Below are minimum direct gap and mean nearest-neighbour distance of 13 sheets that contain tin. All values come from r2SCAN+D3(BJ) calculations run in the unnamed code.

| crystal | form | minimum direct gap (eV) | mean nearest-neighbour distance (Å) |
|---|---|---|---|
| GeSnS4 | 2 layers | 1.89 | 2.260 |
| CdSn5O6 | single layer | 1.80 | 2.157 |
| PtSn2Se2S4 | 2 layers | 1.58 | 2.483 |
| Pt2SnSe3S3 | single layer | 1.12 | 2.500 |
| ZnSn3O4 | 3 layers | 1.87 | 2.073 |
| SnF4 | 4 layers | 4.47 | 1.944 |
| MgSn2O3 | single layer | 2.60 | 2.093 |
| Sn2SeS3 | 4 layers | 1.13 | 2.592 |
| Nb2Sn3S10 | 2 layers | 0.34 | 2.468 |
| MgSn5O6 | 2 layers | 1.93 | 2.121 |
| TiSn3SeS7 | single layer | 0.82 | 2.499 |
| Sn3Se5S | 4 layers | 0.98 | 2.664 |
| ZrSnS4 | single layer | 1.27 | 2.557 |

Of all entries, SnF4 has the largest minimum direct gap at 4.47 eV, while Nb2Sn3S10 has the smallest at 0.34 eV. Where the mean nearest-neighbour distance is larger, the minimum direct gap is smaller in most cases. Sn2SeS3 and Nb2Sn3S10 run against this: Sn2SeS3 has the larger mean nearest-neighbour distance (2.592 Å against 2.468 Å), yet its minimum direct gap is larger, 1.13 eV against 0.34 eV. Of the entries, 8 contain sulfur. Their minimum direct gap averages 1.14 eV, that of the others 2.53 eV.